## Table of volume per atom and minimum optical phonon frequency for crystals of three elements

Here you find 11 crystals of three elements with their volume per atom and minimum optical phonon frequency, each calculated with revPBE+D3(BJ) in CP2K 2026.2.

| crystal | structure | volume per atom (Å³) | min. optical phonon at Γ (cm⁻¹) |
|---|---|---|---|
| TlPI4 | Cmmm | 39.45 | -101 |
| Cd5TeSe4 | I-4m2 | 29.60 | 20 |
| BiTeCl | P6_3mc | 31.55 | 25 |
| Cd2TeSe | R3m | 31.20 | 25 |
| In2SbAs | P-4m2 | 31.45 | 32 |
| Ba2SbI | P4/mmm | 43.65 | 34 |
| BiClO | P4/nmm | 18.64 | 59 |
| SrSn2As2 | R-3m | 26.78 | 71 |
| CuAuSb2 | P-3m1 | 20.75 | 85 |
| CuAuSn2 | P-3m1 | 20.34 | 90 |
| SiGeO4 | Cmmm | 8.70 | 178 |

The minimum optical phonon frequency ranges from -101 cm⁻¹ for TlPI4 up to 178 cm⁻¹ for SiGeO4. In general, a larger volume per atom goes with a lower minimum optical phonon frequency in this table. Compare Ba2SbI and Cd5TeSe4: the volume per atom is 43.65 Å³ for Ba2SbI and 29.60 Å³ for Cd5TeSe4, while the minimum optical phonon frequency is 34 cm⁻¹ and 20 cm⁻¹. So Ba2SbI has the larger volume per atom but a higher minimum optical phonon frequency.

Look for negative values in the frequency column. The table lists imaginary frequencies as negative numbers, and any such entry means that the structure is unstable in this form.